# Table of band gaps for crystals of space group P4/mmm that contain fluorine

The table below lists the band gaps of 6 crystals of space group P4/mmm that contain fluorine, calculated with PBEsol in Elk. Structural relaxation preceded the calculations and was carried out with PBE. No calculation is involved in the mean atomic mass, which is obtained from the formula of each crystal.

\begin{tabular}{lrr}
\hline
crystal & mean atomic mass (u) & band gap (eV) \\
\hline
InH2F & 34.0 & 0.00 \\
SrCaF4 & 33.9 & 6.65 \\
SrMgF4 & 31.3 & 5.53 \\
Na2CaOF2 & 23.3 & 2.21 \\
GaH2F & 22.7 & 0.00 \\
ScH2F & 16.5 & 2.04 \\
\hline
\end{tabular}

Knowing the band gap of a crystal in this table gives little indication of its mean atomic mass. Averaged over the 3 crystals that contain hydrogen, the band gap is 0.68 eV. The remaining crystals give a mean of 4.80 eV.